Calculated shear modulus and elastic constant C44 for crystals that contain magnesium

The numbers below are calculated, not measured. They give shear modulus and elastic constant C44 for 17 crystals that contain magnesium, from SevenNet-l3i5 runs in SevenNet 0.13.0.

| crystal | shear modulus (GPa) | C44 (GPa) |
|---|---|---|
| MgTe (wurtzite) | 11 | 10.4 |
| MgZn2HgTe4 (I-42m) | 16 | 22.4 |
| Mg3CuS4 (P-6m2) | 16 | 23.2 |
| MgSiAs2 (I-42d) | 20 | 28.8 |
| Mg4Sb2O (I4/mmm) | 22 | 18.2 |
| Mg2ZrHfSi2 (P-3m1) | 23 | 45.2 |
| Mg2Zn5SeS6 (R3m) | 24 | 20.1 |
| MgZn4S5 (R3m) | 27 | 22.4 |
| Mg4N (Pm-3m) | 32 | 29.7 |
| Mg2ZnCdS4 (P4/mmm) | 35 | 38.7 |
| MgNi4Si (P-6m2) | 36 | 19.7 |
| NaMgF3 (cubic perovskite) | 41 | 35.7 |
| MgZnO2 (P3m1) | 43 | 43.2 |
| Mg4Cd3O7 (R-3m) | 65 | 59.3 |
| Mg2Ga3InO8 (R-3m) | 66 | 58.1 |
| MgAl4CuO8 (F-43m) | 69 | 101.0 |
| Mg2Al3InO8 (R-3m) | 82 | 70.4 |

There is a rough trend. A higher elastic constant C44 mostly comes with a higher shear modulus. Compare MgSiAs2 with MgNi4Si. MgSiAs2 has a higher elastic constant C44 (28.8 GPa against 19.7 GPa). Its shear modulus, though, is lower: 20 GPa against 36 GPa. The mean shear modulus is 58 GPa for the 6 crystals that contain oxygen. For all others it is 26 GPa.

One caveat: some of these crystals exist only on paper. Whether all of them can be made is not shown by these calculations.